Values of band gap on the k-point mesh, maximum atomic spin moment and formation energy for crystals of four elements

We calculated the band gap on the k-point mesh, maximum atomic spin moment and formation energy of 17 crystals of four elements with PBE+U, using VASP, and collected the results in this table. Gaps under 0.1 eV are given as zero.

| crystal | gap on the k-point mesh (eV) | max. spin moment of an atom (μB) | formation energy (eV/atom) |
|---|---|---|---|
| VTl4HgO5 (Cmcm) | 0.7 | 0.9 | -1.18 |
| TiNiAgO4 (Imma) | 0.0 | 1.7 | -1.88 |
| Cs2KNiF5 (P4/mbm) | 3.2 | 1.8 | -2.56 |
| LiCrBiO4 (P4_322) | 0.9 | 2.0 | -1.85 |
| Cs3RbCo2O5 (C2/c) | 1.8 | 2.9 | -1.50 |
| MgVCrO4 (C2/c) | 1.9 | 2.9 | -2.68 |
| VCr3Ni2O8 (Cm) | 1.9 | 2.9 | -2.07 |
| CsTa2CrO7 (Pmc2_1) | 2.2 | 3.0 | -2.86 |
| Li2MnP2O8 (C2/c) | 1.0 | 3.2 | -2.51 |
| Sr2LiMn3O6 (Fmmm) | 0.2 | 3.4 | -2.22 |
| Zr2Fe3CoO8 (C2/c) | 2.3 | 3.7 | -2.46 |
| Cs2FeCoF6 (P-3m1) | 2.7 | 3.8 | -2.69 |
| CdFeNiO4 (Cmcm) | 0.9 | 4.1 | -1.21 |
| SrAl2Fe2O7 (C2/c) | 3.2 | 4.2 | -2.70 |
| K2V2MnO7 (P-42_1m) | 2.4 | 4.5 | -2.40 |
| Gd3Al5SnO14 (P321) | 3.7 | 6.8 | -3.41 |
| Gd3ZnAlS7 (P6_3) | 2.2 | 6.9 | -1.90 |

Gd3Al5SnO14 comes out on top for band gap on the k-point mesh with 3.7 eV, while TiNiAgO4 sits at the bottom with 0.0 eV. There is a general tendency here: the formation energy is mostly lower where the band gap on the k-point mesh is larger. Compare Cs3RbCo2O5 with Sr2LiMn3O6. Although the band gap on the k-point mesh of Cs3RbCo2O5 is larger (1.8 eV against 0.2 eV), its formation energy is higher, at -1.50 eV/atom against -2.22 eV/atom. On average, the band gap on the k-point mesh is 3.0 eV for the 3 crystals that contain aluminium and 1.6 eV for the rest.